# Calculated mean nearest-neighbour distance and density of states near the Fermi level for films that contain tungsten

Listed below are the mean nearest-neighbour distance and density of states near the Fermi level of 10 films that contain tungsten. The values were calculated with GPAW at the PBEsol level.

| crystal | crystal structure | film | mean nearest-neighbour distance (Å) | DOS within 0.2 eV of the Fermi level (states/eV per atom) |
|---|---|---|---|---|
| WMo2(010) | Cmmm | 13.3 Å | 2.6627 | 0.699 |
| ReW3(010) | Immm | 6.6 Å | 2.6579 | 0.801 |
| TaWGe4(100) | Cmmm | 4.7 Å | 2.6337 | 0.774 |
| Al3Ir5W2(110) | – | 11 Å, W at the surface | 2.5787 | 0.658 |
| WSiGe(100) | C2/m | 4.1 Å | 2.5749 | 0.527 |
| WMo(010) | Imma | 4.4 Å | 2.5637 | 1.017 |
| NbWSi2Ge2(010) | Cm | 4.9 Å | 2.5505 | 0.551 |
| WSi2(101) | – | 9 Å, Si at the surface | 2.5503 | 0.443 |
| VWMo3C5(010) | – | 14 Å, V at the surface | 2.1193 | 0.354 |
| WN(11-20) | WC type | 5.7 Å | 2.0901 | 0.339 |

A higher density of states near the Fermi level is generally accompanied by a larger mean nearest-neighbour distance, although the trend is not strict. One counterexample is found in WMo(010), whose density of states near the Fermi level is higher than that of WMo2(010) (1.017 states/eV per atom against 0.699 states/eV per atom) while its mean nearest-neighbour distance is smaller (2.5637 Å against 2.6627 Å). With 2.6627 Å, the mean nearest-neighbour distance of WMo2(010) is the largest in the set. The smallest mean nearest-neighbour distance, 2.0901 Å, is calculated for WN(11-20).